### Elastic constant C11 and Debye temperature of crystals that contain tin

For 13 crystals that contain tin I ran MACE-MPA-0 calculations in MACE to get the elastic constant C11 and Debye temperature. The values are in the table.

```
crystal           structure  C11 (GPa)  elastic Debye temperature (K)
Mg2TiSnO6                R3        287                          599.7
SnO2               P4_2/mnm        219                          509.6
Sr2RuSnO6             Fm-3m        257                          473.7
Sr3HfSnO7              I4mm        255                          463.6
AlCoRuSn               P4mm        280                          414.0
SnPbO3     cubic perovskite        258                          403.6
Hf2SiSnO8             I-4m2        312                          395.8
SnN               rock salt        253                          382.1
CdCu2SnO4             P-3m1        130                          282.3
Cu3Pd3Sn2             P-6m2        159                          264.3
CoNiSn4              P4/mmm        124                          248.6
CuPdSn2                P3m1        102                          204.0
PtSnPbC                P3m1         86                          153.9
```

Mg2TiSnO6 has the highest Debye temperature in the table (599.7 K), and PtSnPbC has the lowest Debye temperature (153.9 K). The Debye temperature and the elastic constant C11 tend to rise together in this table, although a few rows break the pattern. I note SnO2 as an exception. Against Hf2SiSnO8, it has the higher Debye temperature (509.6 K against 395.8 K), while its elastic constant C11 is lower (219 GPa against 312 GPa).